The elastic constant C44 and shear modulus reported here for 11 crystals of three elements are calculated values. They were obtained with LAMMPS 22 Jul 2025, using EAM.

| crystal | structure | C44 (GPa) | shear modulus (GPa) |
|---|---|---|---|
| Fe2NiCu | P3m1 | 31.1 | 39.6 |
| Zr4CoAu | I422 | 33.3 | 12.9 |
| NiCu2Pt | R-3m | 44.7 | 50.7 |
| AlNi6Pt | P4/mmm | 84.0 | 58.3 |
| Fe2Co3Cu3 | P4mm | 84.5 | 47.5 |
| FeNiPt2 | P4/mmm | 87.3 | 54.9 |
| CoNi2Pt | P4mm | 98.2 | 60.7 |
| Fe2PdPt5 | I4/mmm | 100.9 | 76.7 |
| Fe2CoNi2 | I4/mmm | 107.0 | 55.9 |
| Fe2Co2Ni3 | I4mm | 107.8 | 61.3 |
| Al5CoNi4 | P4/m | 118.1 | 78.7 |

The shear moduli and elastic constants C44 in the table are broadly correlated: crystals with a higher shear modulus mostly show a higher elastic constant C44. This trend is not followed by AlNi6Pt and FeNiPt2. For AlNi6Pt, the shear modulus is 58.3 GPa and the elastic constant C44 is 84.0 GPa, while for FeNiPt2 they are 54.9 GPa and 87.3 GPa. Thus the shear modulus of AlNi6Pt is higher, but its elastic constant C44 is lower. The tendency is also not followed by CoNi2Pt and Fe2CoNi2. A higher shear modulus is computed for CoNi2Pt (60.7 GPa) than for Fe2CoNi2 (55.9 GPa), whereas the elastic constant C44 of CoNi2Pt, 98.2 GPa, is lower than that of Fe2CoNi2, 107.0 GPa. The highest elastic constant C44 in the table is found for Al5CoNi4, at 118.1 GPa, and the lowest for Fe2NiCu, at 31.1 GPa.